The table lists the electron affinity, band gap and surface energy of 11 films with (010) faces, all calculated with PBEsol in Quantum ESPRESSO.

```
crystal          crystal structure    film  electron affinity (eV)  band gap (eV)  surface energy (J/m²)
PtI2(010)                   P2_1/c  12.8 Å                     5.1           0.47                    0.5
AlGa2Sb3(010)                 Imm2  19.5 Å                     4.1           0.47                    0.5
Al2In2AsN3(010)                 Cm   7.0 Å                     4.3           0.90                    0.9
ZrTiS4(010)                 P2_1/m   7.3 Å                     5.1           0.93                    0.7
Al3Ga2P5(010)                   Cm   7.7 Å                     4.4           1.23                    0.9
Ga3AsPN(010)                    Cm   7.3 Å                     3.9           1.51                    0.7
ScAlInN3(010)                 Imm2   6.7 Å                     2.9           1.53                    1.0
ScGaN2(010)                 Pmc2_1  11.8 Å                     2.2           1.71                    1.8
HfTiO4(010)                 P2_1/m   3.8 Å                     3.5           4.17                    0.5
KClO3(010)                  P2_1/m   8.4 Å                     1.6           5.04                    0.2
SrCl2(010)                    Pnnm  10.0 Å                     2.5           5.06                    0.3
```

The 4 crystals that contain aluminium have a mean band gap of 1.03 eV. For the others it is 2.70 eV. Electron affinity and band gap roughly move against each other: where the electron affinity is larger, the band gap is mostly smaller. Take ZrTiS4(010) and AlGa2Sb3(010): the electron affinity is larger for ZrTiS4(010) (5.1 eV against 4.1 eV), but the band gap is larger (0.93 eV against 0.47 eV).